The table below gives the maximum atomic spin moment and maximum gap near the Fermi level of 9 hydrogen interstitials, calculated with HSE06@PBE in GPAW. The structures used here had already been relaxed with another method, PBE.

<table>
<tr><th>crystal</th><th>crystal structure</th><th>defect</th><th>max. spin moment of an atom (μB)</th><th>max. gap near the Fermi level (eV)</th></tr>
<tr><td>LaYO3</td><td>Cm</td><td>H interstitial, cell of 31 atoms</td><td>0.1</td><td>4.154</td></tr>
<tr><td>Li6ZnO4</td><td>P4_2/nmc</td><td>H interstitial, cell of 45 atoms</td><td>0.2</td><td>3.767</td></tr>
<tr><td>AlN</td><td>wurtzite</td><td>H interstitial, cell of 37 atoms</td><td>0.2</td><td>2.315</td></tr>
<tr><td>CsHgF3</td><td>P4/mmm</td><td>H interstitial, +2% biaxial strain in the (001) plane, cell of 31 atoms</td><td>0.2</td><td>2.359</td></tr>
<tr><td>Mg2PbS3O12</td><td>P6_3/m</td><td>H interstitial, cell of 37 atoms</td><td>0.3</td><td>4.647</td></tr>
<tr><td>WO3</td><td>P4/nmm</td><td>H interstitial, cell of 33 atoms</td><td>0.3</td><td>1.699</td></tr>
<tr><td>CdMoSnO6</td><td>P312</td><td>H interstitial, cell of 28 atoms</td><td>0.3</td><td>3.143</td></tr>
<tr><td>YTaO4</td><td>P2/c</td><td>H interstitial, cell of 25 atoms</td><td>0.4</td><td>4.489</td></tr>
<tr><td>CaWO4</td><td>I4_1/a</td><td>H interstitial, cell of 25 atoms</td><td>0.7</td><td>3.735</td></tr>
</table>

In this table there is no clear relation between maximum atomic spin moment and maximum gap near the Fermi level.